Crystals that contain zinc: Young's modulus and Poisson's ratio

I computed Young's modulus and Poisson's ratio for 10 crystals that contain zinc with Stillinger-Weber, using LAMMPS 22 Jul 2025. The results are in the table.

| crystal | structure | Young's modulus (GPa) | Poisson's ratio |
|---|---|---|---|
| Zn4CdTe4Se | Imm2 | 59.8 | 0.32 |
| Zn4TeSeS2 | P-4m2 | 93.4 | 0.33 |
| Zn5Hg2TeS6 | R3m | 86.8 | 0.35 |
| Zn4Te2SeS | P-42m | 86.9 | 0.32 |
| Zn4CdSe3S2 | R3m | 87.3 | 0.29 |
| Zn7SeS6 | Imm2 | 70.2 | 0.35 |
| Zn3HgSe4 | P-43m | 71.4 | 0.32 |
| Zn4Te3Se | R3m | 68.3 | 0.32 |
| ZnCd3HgTe4Se | C222 | 53.6 | 0.31 |
| CdZnS2 | Pmc2_1 | 84.2 | 0.30 |

The Young's modulus and the Poisson's ratio show no clear connection here. Crystals that contain sulfur (6 of them) show a mean Young's modulus of 84.8 GPa. The others show 63.3 GPa. The Young's modulus ranges from 53.6 GPa for ZnCd3HgTe4Se to 93.4 GPa for Zn4TeSeS2.